## Work function, mean nearest-neighbour distance and surface energy for a set of films that contain tungsten

The table below lists the work function, mean nearest-neighbour distance and surface energy of 11 films that contain tungsten, all calculated with r2SCAN in the unnamed plane-wave code.

```
crystal         crystal structure    film  work function (eV)  mean nearest-neighbour distance (Å)  surface energy (J/m²)
Ta2WCN2(010)                 Amm2  17.5 Å                4.28                               2.1780                    3.6
TiW2CN2(11-20)              P-6m2   7.2 Å                4.46                               2.0790                    3.5
W3Mo(010)                    Cmmm   9.0 Å                4.82                               2.6726                    3.4
WMoC(001)                P2_12_12  12.0 Å                4.32                               2.0790                    3.3
ZrWC2(11-20)                P-6m2   4.6 Å                3.80                               2.0447                    3.3
Ta2NbW5(100)               I4/mmm  11.3 Å                4.78                               2.7323                    3.2
Ta5RuW4(110)               P4/mmm   4.5 Å                4.63                               2.6206                    3.1
TaW(010)                     P2/m  11.3 Å                4.84                               2.7167                    3.0
WSiGe(010)                   Pmmn  16.1 Å                4.54                               2.5964                    2.1
WGe2(100)                  I4/mmm  14.9 Å                4.88                               2.6502                    2.1
WO2(100)                   rutile  12.5 Å                5.93                               1.9284                    1.8
```

The highest surface energy in the table belongs to Ta2WCN2(010), at 3.6 J/m², and the lowest to WO2(100), at 1.8 J/m². As a general trend, a crystal with a higher surface energy tends to have a smaller work function. Compare W3Mo(010) with WSiGe(010). The surface energy is 3.4 J/m² for W3Mo(010) and 2.1 J/m² for WSiGe(010), so W3Mo(010) has the higher surface energy, but its work function is larger: 4.82 eV against 4.54 eV. If we separate out the 4 crystals that contain carbon, their mean surface energy comes to 3.4 J/m², compared with 2.7 J/m² for the rest.